**Calculated lattice parameter a, band gap and density of crystals of space group R-3m that contain bromine**

For 7 crystals of space group R-3m that contain bromine, the lattice parameter a, band gap and density given below were obtained from PBE+D3(BJ) calculations carried out in CP2K 2026.2. Unlike the other columns, the mean atomic mass is determined by the formula alone and was not calculated.

| crystal | a (Å) | mean atomic mass (u) | band gap (eV) | density (g/cm³) |
|---|---|---|---|---|
| P5Br2 | 3.39 | 45 | 0.000 | 3.9 |
| Ba2BrN | 4.12 | 92 | 1.053 | 5.3 |
| CdBr2 | 4.02 | 91 | 2.659 | 5.1 |
| Ca2BrN | 3.68 | 44 | 2.349 | 3.6 |
| Hg2AsBr | 4.10 | 139 | 0.000 | 9.1 |
| Sr2BrN | 3.91 | 67 | 1.929 | 4.6 |
| Hg2PBr | 4.01 | 128 | 0.000 | 8.9 |

The lattice parameter a ranges from 3.39 Å for P5Br2 to 4.12 Å for Ba2BrN. A larger lattice parameter a is, for most entries, accompanied by a higher mean atomic mass. The trend does not hold for Ba2BrN and Hg2AsBr. Although the lattice parameter a of Ba2BrN, 4.12 Å, is larger than that of Hg2AsBr, 4.10 Å, the mean atomic mass of Ba2BrN (92 u) is lower than that of Hg2AsBr (139 u). For Ba2BrN and Hg2AsBr, the lattice parameter a is almost the same (4.12 Å versus 4.10 Å), whereas the mean atomic mass differs clearly (92 u versus 139 u). Replacing one element successively by those below it in its group raises the lattice parameter a at each step (Ca2BrN 3.68 Å, Sr2BrN 3.91 Å, Ba2BrN 4.12 Å).